# Computed ionisation energy, band gap and electron affinity of films that contain germanium

The following table collects the calculated ionisation energy, band gap and electron affinity of 10 films that contain germanium. The calculations were carried out in GPAW at the r2SCAN level.

| crystal | crystal structure | film | ionisation energy (eV) | band gap (eV) | electron affinity (eV) |
|---|---|---|---|---|---|
| Ca2Ge(010) | Pnma | 9.6 Å | 2.948 | 0.295 | 2.65 |
| SiGe(110) | Imm2 | 6.9 Å, H-capped | 4.744 | 1.445 | 3.30 |
| MgGeSb2(11-20) | P3m1 | 8.9 Å | 4.933 | 0.176 | 4.76 |
| ZnCu2GeSe2S2(110) | Pmn2_1 | 10.0 Å | 5.033 | 1.266 | 3.77 |
| Ga2GeS(110) | I-42d | 11.9 Å | 5.148 | 1.184 | 3.96 |
| MgGeP2(110) | I-42d | 6.1 Å | 5.457 | 0.781 | 4.68 |
| GeSnO4(100) | I-4m2 | 5.8 Å | 6.601 | 1.781 | 4.82 |
| GeSe2O6(010) | P2_1/c | 7.0 Å | 7.747 | 3.802 | 3.94 |
| HfGeO4(100) | Cmmm | 12.9 Å | 8.226 | 1.716 | 6.51 |
| GeO2(0001) | P3_221 | 7.6 Å | 8.593 | 3.429 | 5.16 |

- Crystals with a higher ionisation energy tend to have a larger electron affinity as well.
- The tendency does not hold for GeSe2O6(010) and MgGeSb2(11-20). With an ionisation energy of 7.747 eV, GeSe2O6(010) exceeds MgGeSb2(11-20) (4.933 eV), but the electron affinity of GeSe2O6(010), 3.94 eV, is smaller than that of MgGeSb2(11-20), 4.76 eV.
- A mean electron affinity of 5.11 eV is found for the 4 crystals that contain oxygen, and one of 3.85 eV for the rest.
- With respect to the electron affinity, the extremes are HfGeO4(100) at 6.51 eV and Ca2Ge(010) at 2.65 eV.